We calculated lattice parameter a, Debye temperature and longitudinal speed of sound for 12 crystals of space group P-43m. The runs used CHGNet 0.3.0 in the chgnet package. Results are in the table.

| crystal | a (Å) | elastic Debye temperature (K) | longitudinal speed of sound (km/s) |
|---|---|---|---|
| SiGe3C4 | 4.544 | 390.1 | 8.1 |
| Si3GeC4 | 4.427 | 537.9 | 7.8 |
| Al3InP4 | 5.597 | 257.0 | 5.3 |
| ZnCd3S4 | 5.822 | 180.7 | 3.9 |
| Ga4As3P | 5.678 | 160.1 | 3.6 |
| AlIn3P4 | 5.808 | 157.2 | 3.5 |
| Ga4As3N | 5.479 | 171.1 | 3.2 |
| Ga3InAs4 | 5.878 | 87.5 | 3.2 |
| ZnCd3Se4 | 6.086 | 109.2 | 3.2 |
| Ge7Sn | 5.876 | 101.4 | 3.2 |
| Ga4Sb3As | 6.093 | 124.3 | 2.9 |
| ZnCd3Te4 | 6.514 | 76.6 | 2.6 |

Sorting by Debye temperature roughly sorts by longitudinal speed of sound too. A higher Debye temperature mostly means a higher longitudinal speed of sound. Ga4Sb3As and Ga3InAs4 go against this. Ga4Sb3As has the higher Debye temperature (124.3 K against 87.5 K), yet its longitudinal speed of sound is lower: 2.9 km/s against 3.2 km/s. Ga4As3N and AlIn3P4 are another exception. Ga4As3N has the higher Debye temperature (171.1 K against 157.2 K), but its longitudinal speed of sound is lower (3.2 km/s against 3.5 km/s). The series ZnCd3S4 3.9 km/s, ZnCd3Se4 3.2 km/s, ZnCd3Te4 2.6 km/s replaces one element by the next one down its group. Each step lowers the longitudinal speed of sound. Mean longitudinal speed of sound: 6.4 km/s for the 3 crystals that contain germanium, 3.5 km/s for the rest.